Calculations with PBEsol in GPAW 26.7.0 have now been completed for 9 point defects in crystals that contain germanium, and the table presents the resulting outward shift of the neighbours and maximum shift of a host atom.

| crystal | crystal structure | defect | mean outward shift of neighbours (Å) | max. shift of a host atom (Å) |
|---|---|---|---|---|
| Si2GeSn | R3m | Ge-on-Sn antisite, cell of 28 atoms | −0.134 | 0.1 |
| SiGe5 | P3m1 | Si vacancy, cell of 23 atoms | −0.507 | 1.6 |
| Si3Ge2 | R-3m | Si vacancy (site 2 of 3), cell of 29 atoms | −0.552 | 2.1 |
| Si7Ge | R3 | Si vacancy (site 3 of 3), cell of 31 atoms | −0.412 | 1.0 |
| Si3GeO8 | Cmmm | Si vacancy (site 1 of 2), cell of 23 atoms | 0.110 | 0.2 |
| SiGe | C2/m | Si vacancy, −1% biaxial strain in the (11-20) plane, cell of 35 atoms | −0.426 | 0.9 |
| SiGe2C | R3m | Ge vacancy (4-fold site), cell of 27 atoms | −0.405 | 0.5 |
| Si3Ge7 | R3m | Ge-on-Si antisite (site 3 of 3), cell of 40 atoms | 0.036 | 0.0 |
| SiGe2 | P3m1 | Si vacancy (site 4 of 4), cell of 47 atoms | −0.556 | 2.1 |

Where the maximum shift of a host atom is larger, the outward shift of the neighbours is usually smaller. The Si vacancy in Si7Ge and the Si vacancy in SiGe form an exception: the larger maximum shift of a host atom belongs to the Si vacancy in Si7Ge (1.0 Å, compared with 0.9 Å), whereas its outward shift of the neighbours (−0.412 Å) is larger than that of the Si vacancy in SiGe (−0.426 Å).